# Fermi velocity and density of states near the Fermi level in crystals that contain aluminium

For 11 crystals that contain aluminium, Fermi velocity and density of states near the Fermi level were calculated with r2SCAN, using Quantum ESPRESSO. The table gives the results. All crystals were relaxed with PBEsol first. The formula alone gives the mean atomic mass. It is not an output of the calculations.

```
crystal    structure  mean atomic mass (u)  mean Fermi velocity (×10⁵ m/s)  DOS within 0.2 eV of the Fermi level (states/eV per atom)
AlFe       CsCl type                 41.41                             3.0                                                      1.313
Al2Mo         I4/mmm                 49.97                             3.3                                                      0.853
TiAl          P4/mmm                 37.42                             4.1                                                      0.791
VAl          WC type                 38.96                             4.0                                                      0.551
ScAlCdPt       F-43m                 94.86                             5.4                                                      0.416
AlNi       CsCl type                 42.84                             7.6                                                      0.381
Al3Ag     Cu3Au type                 47.20                            13.5                                                      0.326
ScAlCdAu       F-43m                 95.33                             8.0                                                      0.304
LiAl3     Cu3Au type                 21.97                            12.6                                                      0.294
Al2CoCu       P4/mmm                 44.11                             7.9                                                      0.260
Al2CoAg       P4/mmm                 55.19                             9.1                                                      0.224
```

AlFe has the highest density of states near the Fermi level in the table, 1.313 states/eV per atom. Al2CoAg has the lowest, 0.224 states/eV per atom. Crystals with a higher density of states near the Fermi level mostly have a lower Fermi velocity. The tendency does not always hold. For Al3Ag, the density of states near the Fermi level is higher than for Al2CoCu (0.326 states/eV per atom against 0.260 states/eV per atom), and still its Fermi velocity is higher (13.5 ×10⁵ m/s against 7.9 ×10⁵ m/s).